The table lists elastic constant C44, elastic constant C33, Young's modulus and Debye temperature for 10 crystals of space group P31m. All values were calculated with MACE-MPA-0 in MACE.

| crystal | C44 (GPa) | C33 (GPa) | Young's modulus (GPa) | elastic Debye temperature (K) |
|---|---|---|---|---|
| In6P5N | 24 | 121.92 | 74 | 275 |
| Al3Ga2InAs6 | 24 | 133.89 | 79 | 298 |
| Ga3B2SbAs3N3 | 23 | 115.28 | 80 | 314 |
| GeSn6C5 | 39 | 178.47 | 114 | 328 |
| Al2Ga3InAs3N3 | 36 | 155.84 | 93 | 337 |
| Al3Ga2InP6 | 36 | 172.97 | 108 | 422 |
| ScGa3In2N6 | 43 | 253.89 | 140 | 425 |
| Mg3Si2GeN6 | 29 | 301.41 | 121 | 536 |
| Al3Ga2InN6 | 82 | 352.45 | 245 | 647 |
| Ti5SiC6 | 122 | 300.28 | 214 | 666 |

As a rule, a higher Young's modulus goes with a higher Debye temperature. Some crystals may not follow it. One exception is GeSn6C5 compared with Al2Ga3InAs3N3. The Young's modulus of GeSn6C5 is higher (114 GPa against 93 GPa). Its Debye temperature, 328 K, is still lower than the 337 K of Al2Ga3InAs3N3.